Ionisation energy, band gap, electron affinity and surface energy for a set of films that contain sulfur

For 10 films that contain sulfur I calculated the ionisation energy, band gap, electron affinity and surface energy with PBEsol, running the calculations in GPAW. The table lists the results.

| crystal | crystal structure | film | ionisation energy (eV) | band gap (eV) | electron affinity (eV) | surface energy (J/m²) |
|---|---|---|---|---|---|---|
| MnZnS2(11-20) | P3m1 | 5.8 Å | 4.992 | 0.38 | 4.61 | 0.528 |
| Na2SO4(010) | Fddd | 4.9 Å | 6.403 | 4.59 | 1.82 | 0.289 |
| Na2S(001) | Pnma | 8.3 Å | 3.792 | 1.92 | 1.87 | 0.394 |
| Zn4SeS3(11-20) | P3m1 | 7.7 Å | 6.068 | 2.47 | 3.60 | 0.449 |
| Ba2ZrS4(100) | I4/mmm | 12.3 Å | 4.515 | 0.80 | 3.72 | 0.494 |
| NaLiS2(010) | C2/m | 6.9 Å | 4.519 | 0.85 | 3.67 | 0.472 |
| Hg2SeS(010) | Cm | 8.5 Å | 5.565 | 0.93 | 4.63 | 0.182 |
| MgS(11-20) | wurtzite | 10.1 Å | 6.479 | 3.38 | 3.10 | 0.608 |
| CaSO4(001) | Cmcm | 7.0 Å | 7.196 | 5.53 | 1.67 | 0.351 |
| SnSO(001) | P2_13 | 5.7 Å | 6.009 | 0.54 | 5.47 | 0.402 |

Most crystals with a larger electron affinity come out with a smaller band gap. Hg2SeS(010) has a larger electron affinity than Ba2ZrS4(100) (4.63 eV against 3.72 eV), yet its band gap is larger (0.93 eV against 0.80 eV). The electron affinity is largest for SnSO(001), at 5.47 eV, and smallest for CaSO4(001), at 1.67 eV.